Crystals of space group Imm2: band gaps

The table lists the band gaps of 6 crystals of space group Imm2, calculated with PW91 in Quantum ESPRESSO. All structures had been relaxed with PBEsol prior to the calculations. The column of mean atomic mass comes from the chemical formula alone.

| crystal | band gap (eV) | mean atomic mass (u) |
|---|---|---|
| Al2GaP3 | 1.6 | 36.10 |
| Al2GaAs3 | 1.4 | 58.08 |
| Al2GaSb3 | 0.8 | 81.49 |
| TiTaWC3 | 0.0 | 74.78 |
| NbVAsP | 0.0 | 62.44 |
| TaNbAsP | 0.0 | 94.94 |

Down the group, in the series Al2GaP3 1.6 eV, Al2GaAs3 1.4 eV, Al2GaSb3 0.8 eV, the band gap decreases step by step. Where the mean atomic mass is higher, the band gap is usually smaller. Compare Al2GaSb3 and NbVAsP: mean atomic mass 81.49 u against 62.44 u, band gap 0.8 eV against 0.0 eV. Despite the higher mean atomic mass, Al2GaSb3 has the larger band gap. The 3 crystals that contain gallium have a mean band gap of 1.3 eV, the others one of 0.0 eV.